### Computed values: formation energies of crystals that contain zinc

Below are the formation energies of 14 crystals that contain zinc. We calculated them with r2SCAN, using GPAW 26.7.0. One column is different: the mean atomic mass is taken from the formula, not from the calculations.

| crystal | structure | mean atomic mass (u) | formation energy (eV/atom) |
|---|---|---|---|
| Mg3Zn5Te8 | Pmm2 | 88.8 | -0.7378 |
| ZnHg2Te3 | Imm2 | 141.6 | -0.3357 |
| Zr2Zn4SiGeN8 | P1 | 41.0 | -0.8259 |
| Mg2ZnSnO4 | Cmmm | 37.1 | -1.8420 |
| ZnHg4Te4Se | I-4 | 145.7 | -0.3050 |
| Y2ZnP2Br2 | R3m | 66.4 | -1.3799 |
| MgZn2CdO4 | P3m1 | 41.4 | -1.7870 |
| Li2ZnGeSe2S2 | Fmm2 | 46.7 | -0.9549 |
| LaZn3SiPb | P6_3/mmc | 95.1 | -0.0407 |
| ZnSnP2 | I-42d | 61.5 | -0.2870 |
| ZnSn3 | P6_3/mmc | 105.4 | 0.2911 |
| Zn3Al2N4 | C2/c | 34.0 | -0.6325 |
| Mg2ZnCu3S6 | P2/m | 41.4 | -0.7397 |
| K4ZnAsP | R3m | 46.8 | -0.5628 |

Of all the crystals here, ZnSn3 has the highest formation energy: 0.2911 eV/atom. At the other end sits Mg2ZnSnO4, with -1.8420 eV/atom. Here mean atomic mass and formation energy mostly rise together. A higher mean atomic mass usually comes with a higher formation energy. Compare Y2ZnP2Br2 and Zn3Al2N4. Y2ZnP2Br2 has the higher mean atomic mass, 66.4 u against 34.0 u. But its formation energy, -1.3799 eV/atom, is lower than the -0.6325 eV/atom of Zn3Al2N4. The mean formation energy is -1.2766 eV/atom for the 4 crystals that contain magnesium, and -0.5033 eV/atom for the rest. Compare Zr2Zn4SiGeN8 and MgZn2CdO4. The mean atomic mass is nearly equal, 41.0 u against 41.4 u, but the formation energy is not: -0.8259 eV/atom for Zr2Zn4SiGeN8, -1.7870 eV/atom for MgZn2CdO4.